Calculated values of mean nearest-neighbour distance and density of states near the Fermi level for 17 crystals that contain silver follow. Method: PBEsol, program: GPAW 26.7.0. These results say nothing about whether each crystal can be made. Some exist only on paper so far.

| crystal | mean nearest-neighbour distance (Å) | DOS within 0.2 eV of the Fermi level (states/eV per atom) |
|---|---|---|
| Ag2PtH2 (Immm) | 1.78 | 0.162 |
| Co2Ag (P4/mmm) | 2.51 | 1.749 |
| CoAg (P3m1) | 2.53 | 0.564 |
| Cu3Ag (Cu3Au type) | 2.63 | 0.307 |
| Ni2AgSn (Pmm2) | 2.65 | 0.597 |
| GaAgTeSe (Pm) | 2.66 | 0.386 |
| AgMo (Pmma) | 2.66 | 0.826 |
| InNiAg2 (P3m1) | 2.67 | 0.534 |
| AlAg (Pmmn) | 2.69 | 0.228 |
| Ag2Pt2WMo3 (Pmm2) | 2.71 | 0.563 |
| Li3Ag2 (P4/mmm) | 2.72 | 0.321 |
| AgPd3 (Cmmm) | 2.75 | 1.152 |
| CuAg2Sn (Heusler) | 2.81 | 0.212 |
| BaIn2AgRh (I4mm) | 2.84 | 0.613 |
| MgAg2 (Immm) | 2.85 | 0.300 |
| Ga2Ag (I4/mmm) | 2.86 | 0.398 |
| InAg (P4/mmm) | 3.01 | 0.331 |

Sorting by mean nearest-neighbour distance gives no recognizable pattern in density of states near the Fermi level. Co2Ag: mean nearest-neighbour distance 2.51 Å, density of states near the Fermi level 1.749 states/eV per atom. CoAg: mean nearest-neighbour distance 2.53 Å, density of states near the Fermi level 0.564 states/eV per atom. Close in mean nearest-neighbour distance, far apart in density of states near the Fermi level.